Calculated longitudinal speed of sound and maximum zone-centre phonon frequency without LO shift for 9 crystals that contain phosphorus (PBE, Quantum ESPRESSO).

| crystal | structure | longitudinal speed of sound (km/s) | max. phonon at Γ, no LO shift (cm⁻¹) |
|---|---|---|---|
| B4P3N | P-43m | 11.85 | 862.2 |
| Al3P2N | I-4m2 | 8.32 | 527.3 |
| Al4AsP3 | Cm | 7.22 | 422.3 |
| NbP | I4_1md | 7.17 | 379.9 |
| AlGa2P3 | I-4m2 | 6.50 | 435.5 |
| YP | rock salt | 6.14 | 240.0 |
| AlGaInP3 | Cm | 5.86 | 413.7 |
| AlGa2As2P | I-4m2 | 5.45 | 377.5 |
| KScPBr | R3m | 4.39 | 295.6 |

There is a general tendency here for a higher longitudinal speed of sound to go with a higher maximum zone-centre phonon frequency without LO shift. Against the trend, YP has a maximum zone-centre phonon frequency without LO shift of 240.0 cm⁻¹, lower than the 377.5 cm⁻¹ of AlGa2As2P, even though its longitudinal speed of sound of 6.14 km/s is higher than the 5.45 km/s of AlGa2As2P. The highest longitudinal speed of sound in the table is that of B4P3N (11.85 km/s), the lowest that of KScPBr (4.39 km/s).